Listed are 8 crystals of space group Imm2 that contain antimony with their maximum zone-centre phonon frequency without LO shift, volume per atom, formation energy and minimum optical phonon frequency, as calculated by PBE in the unnamed code.

```
crystal     max. phonon at Γ, no LO shift (cm⁻¹)  volume per atom (Å³)  formation energy (eV/atom)  min. optical phonon at Γ (cm⁻¹)
Ga3Sb2P                                      330                  26.6                       −0.21                            55.59
Ca3Al2GaSb                                   378                  27.0                       −0.49                            56.35
La2Al2InSb                                   334                  27.3                       −0.56                           −48.83
ScSbTeS2                                     324                  32.3                       −0.70                           −68.30
GeSb2Te3Se                                   201                  32.6                       −0.06                          −101.53
In3Sb2As                                     197                  34.1                       −0.15                            40.04
InSbTeS2                                     289                  34.5                       −0.15                          −139.38
In5Sb4As                                     194                  35.1                       −0.14                            34.70
```

At the ends of the range of the formation energy stand GeSb2Te3Se (−0.06 eV/atom) and ScSbTeS2 (−0.70 eV/atom). The formation energy and the maximum zone-centre phonon frequency without LO shift tend to move in opposite directions, a higher formation energy usually being accompanied by a lower maximum zone-centre phonon frequency without LO shift. The tendency does not hold for Ca3Al2GaSb compared with ScSbTeS2. With formation energy values of −0.49 eV/atom and −0.70 eV/atom, their maximum zone-centre phonon frequencies without LO shift are 378 cm⁻¹ and 324 cm⁻¹, so the maximum zone-centre phonon frequency without LO shift of Ca3Al2GaSb is higher.

With PBE, volumes are usually found slightly larger than measured, so the densities are slightly too low. A negative value in the phonon frequency table is to be read as an imaginary frequency. It shows that the structure cannot be regarded as stable in this form.